Crystals of space group Fmm2 and their band gaps

The table holds 6 crystals of space group Fmm2. It lists their band gaps. Quantum ESPRESSO was used to compute these with WC. The crystal structures were relaxed beforehand with PBEsol. Unlike the other values, the mean atomic mass is not computed. It comes from the formula alone.

| crystal | mean atomic mass (u) | band gap (eV) |
|---|---|---|
| Co3PdB2 | 50.8 | 0.000 |
| Mg3ZnSe2S2 | 45.0 | 2.340 |
| GaIn3Sb2As2 | 100.9 | 0.000 |
| CrW3C2N2 | 81.9 | 0.000 |
| MgZn3Se2S2 | 55.3 | 1.728 |
| Na4Mg2SeS3 | 31.6 | 2.568 |

Split the table by whether the crystals contain sulfur. The 3 that do have a mean band gap of 2.212 eV. The rest have 0.000 eV. The mean atomic mass mostly falls as the band gap grows. A few crystals may break this pattern. An exception: MgZn3Se2S2 has a band gap of 1.728 eV, above the 0.000 eV of Co3PdB2. Its mean atomic mass, 55.3 u, is higher than the 50.8 u of Co3PdB2.